## Sheets that contain selenium: mean nearest-neighbour distance, ionisation energy and work function

The following table collects the mean nearest-neighbour distance, ionisation energy and work function for 6 sheets that contain selenium. Every entry comes from a calculation with PBE in GPAW.

```
crystal      mean nearest-neighbour distance (Å)  ionisation energy (eV)  work function (eV)
Hf4Te3Se2S3                               2.6518                   4.929                4.95
WSeS                                      2.4652                   5.360                5.20
TiSn2Se6                                  2.6450                   5.707                5.68
TiSe2                                     2.5650                   6.162                5.35
Ti3Se5S                                   2.4998                   6.183                5.38
Ti2SeS3                                   2.4355                   6.324                5.60
```

If we sort by work function, TiSn2Se6 comes out on top with 5.68 eV and Hf4Te3Se2S3 ends up last with 4.95 eV. Comparing the columns, crystals with a larger work function mostly have a higher ionisation energy as well. Compare TiSn2Se6 and Ti3Se5S. TiSn2Se6 has the larger work function, 5.68 eV against 5.38 eV. But its ionisation energy, 5.707 eV, is lower than the 6.183 eV of Ti3Se5S.